Table of outward shift of the neighbours, defect formation energy and maximum shift of a host atom, point defects in crystals that contain zirconium

Below are the outward shift of the neighbours, defect formation energy and maximum shift of a host atom of 16 point defects in crystals that contain zirconium, each obtained from a MACE-MPA-0 calculation in MACE.

<table>
<tr><th>crystal</th><th>crystal structure</th><th>defect</th><th>mean outward shift of neighbours (Å)</th><th>defect formation energy (eV)</th><th>max. shift of a host atom (Å)</th></tr>
<tr><td>NaLaZr2O6</td><td>Imm2</td><td>La-on-Na antisite, cell of 40 atoms</td><td>−0.09</td><td>−1.71</td><td>0.2</td></tr>
<tr><td>ZrO2</td><td>P2_1/c</td><td>O vacancy (4-fold site), cell of 23 atoms</td><td>0.04</td><td>0.79</td><td>0.1</td></tr>
<tr><td>ZrW2</td><td>cubic Laves</td><td>Zr-on-W antisite, cell of 24 atoms</td><td>0.06</td><td>1.70</td><td>0.1</td></tr>
<tr><td>Zr4CN3</td><td>R-3m</td><td>C vacancy, cell of 31 atoms</td><td>0.06</td><td>1.97</td><td>0.1</td></tr>
<tr><td>ZrHf3N4</td><td>Cmmm</td><td>Zr vacancy, cell of 31 atoms</td><td>0.03</td><td>2.09</td><td>0.1</td></tr>
<tr><td>ZrFe2</td><td>cubic Laves</td><td>Fe vacancy, cell of 23 atoms</td><td>0.01</td><td>2.54</td><td>0.0</td></tr>
<tr><td>Zr4HfN5</td><td>I4/m</td><td>N vacancy (next to 1 Hf and 5 Zr), cell of 29 atoms</td><td>0.04</td><td>3.06</td><td>0.1</td></tr>
<tr><td>ZrTiN2</td><td>P-6m2</td><td>Zr vacancy, cell of 35 atoms</td><td>0.06</td><td>3.32</td><td>0.1</td></tr>
<tr><td>ZrNi3</td><td>P6_3/mmc</td><td>Zr-on-Ni antisite, cell of 24 atoms</td><td>0.07</td><td>3.43</td><td>0.2</td></tr>
<tr><td>Zr3C2</td><td>R-3c</td><td>Zr vacancy, cell of 29 atoms</td><td>0.11</td><td>3.59</td><td>0.2</td></tr>
<tr><td>ZrPI</td><td>–</td><td>Zr vacancy, sheet, cell of 35 atoms</td><td>−0.73</td><td>4.00</td><td>2.2</td></tr>
<tr><td>CaZrTa2O8</td><td>C2</td><td>O vacancy (site 2 of 4), cell of 23 atoms</td><td>0.06</td><td>5.76</td><td>0.4</td></tr>
<tr><td>ZrC</td><td>rock salt</td><td>Zr vacancy, cell of 31 atoms</td><td>0.10</td><td>6.40</td><td>0.1</td></tr>
<tr><td>Ba2ZrHfO6</td><td>P4/mmm</td><td>Ba vacancy, cell of 29 atoms</td><td>0.11</td><td>7.84</td><td>0.2</td></tr>
<tr><td>ZrHf3O8</td><td>P-42m</td><td>Zr vacancy, cell of 47 atoms</td><td>0.22</td><td>13.40</td><td>1.3</td></tr>
<tr><td>Ba2ZrSnO6</td><td>Fm-3m</td><td>Zr vacancy, cell of 39 atoms</td><td>0.09</td><td>14.91</td><td>0.1</td></tr>
</table>

Where the outward shift of the neighbours is larger, the defect formation energy is usually higher too. The Zr-on-W antisite in ZrW2 runs against this: its outward shift of the neighbours is larger than that of the Zr vacancy in ZrPI (0.06 Å against −0.73 Å), yet its defect formation energy is lower (1.70 eV against 4.00 eV).